**Table of extinction coefficient at 193 nm and effective hole mass for crystals that contain tin**

We computed the extinction coefficient at 193 nm and effective hole mass of 6 crystals that contain tin with PBEsol in GPAW. The values are listed below.

\begin{tabular}{lrrr}
\hline
crystal & structure & extinction coefficient at 193 nm & hole mass (mₑ) \\
\hline
ScTaSn2O6 & Fm-3m & 2.28 & 0.4 \\
Si5SnN8 & Pm & 0.76 & 1.2 \\
ZnSnP2 & I-42d & 2.57 & 0.1 \\
Mg2SiSnAs4 & I-4 & 2.42 & 0.2 \\
Ba3SnO4 & Amm2 & 1.00 & 0.6 \\
LaTaSn2O6 & Fm-3m & 1.60 & 0.4 \\
\hline
\end{tabular}

The highest extinction coefficient at 193 nm in the table belongs to ZnSnP2, with 2.57, and the lowest extinction coefficient at 193 nm to Si5SnN8, with 0.76. Looking down the table, one sees that the extinction coefficient at 193 nm mostly runs opposite to the effective hole mass: crystals with a larger effective hole mass usually have a lower extinction coefficient at 193 nm. Calculations of this kind do not show whether all of these crystals can be made, and some of them exist only on paper.